The elastic constant C11 and shear modulus of crystals that contain strontium

For this part of the work we calculated the elastic constant C11 and shear modulus of 14 crystals that contain strontium, using MACE-MPA-0 as implemented in MACE 0.3.16, and the results are collected in the table below.

| crystal | C11 (GPa) | shear modulus (GPa) |
|---|---|---|
| SrNb3C6 (R3m) | 294 | 53 |
| BaSrHfGeO6 (F-43m) | 277 | 99 |
| SrGe2PbO6 (P4/mmm) | 323 | 100 |
| Sr2GePbO6 (P4/mmm) | 239 | 71 |
| Sr8Sb4H2O (I4/mmm) | 75 | 27 |
| Sr2OsGeO6 (Fm-3m) | 257 | 78 |
| SrPbO3 (cubic perovskite) | 223 | 57 |
| SrGdCuO4 (I4mm) | 217 | 62 |
| BaSrPb2O6 (P4/mmm) | 207 | 52 |
| Ba2SrTi3O9 (P-3m1) | 322 | 105 |
| Sr2HfSiO6 (Fm-3m) | 327 | 114 |
| BaSrOsO4 (I4mm) | 150 | 38 |
| Sr2HfSnO6 (P4/m) | 240 | 90 |
| Sr4LiMg (I422) | 25 | 8 |

The shear modulus ranges from 8 GPa for Sr4LiMg up to 114 GPa for Sr2HfSiO6. In most cases, the crystals whose shear modulus is higher are also those whose elastic constant C11 is higher. This tendency does not hold everywhere. Sr2GePbO6 has a higher shear modulus than SrNb3C6 (71 GPa against 53 GPa), yet its elastic constant C11 of 239 GPa is lower than the 294 GPa of SrNb3C6.

Whether each of these crystals can be prepared is not something the calculations can answer, and a number of them exist only on paper.